Volume per atom, lattice parameter c and density in crystals of space group P6_3/m, calculated values

The table holds 6 crystals of space group P6_3/m. It lists their volume per atom, lattice parameter c and density. GPAW 26.7.0 was used to compute these with PBE. The column for mean atomic mass needs no calculation. It follows directly from the formula.

```
crystal  volume per atom (Å³)  mean atomic mass (u)  c (Å)  density (g/cm³)
Ge3P4                  24.223                 48.83  3.899              3.3
Nb3S4                  19.428                 58.14  3.387              5.0
Sn3N4                  17.032                 58.88  3.463              5.7
V3Te4                  23.410                 94.75  3.548              6.7
Nb3Te4                 26.192                112.73  3.636              7.1
Ta3Te4                 26.157                150.46  3.610              9.6
```

- Sorting by density gives exactly the same order as sorting by mean atomic mass. There is no exception.
- The density ranges from 3.3 g/cm³ to 9.6 g/cm³. The low end is Ge3P4. The high end is Ta3Te4.
- Among the crystals here, 3 contain tellurium. For these, the density averages 7.8 g/cm³. For all others it averages 4.7 g/cm³.
- The series V3Te4 6.7 g/cm³, Nb3Te4 7.1 g/cm³, Ta3Te4 9.6 g/cm³ replaces one element by the next in its group. Each step raises the density.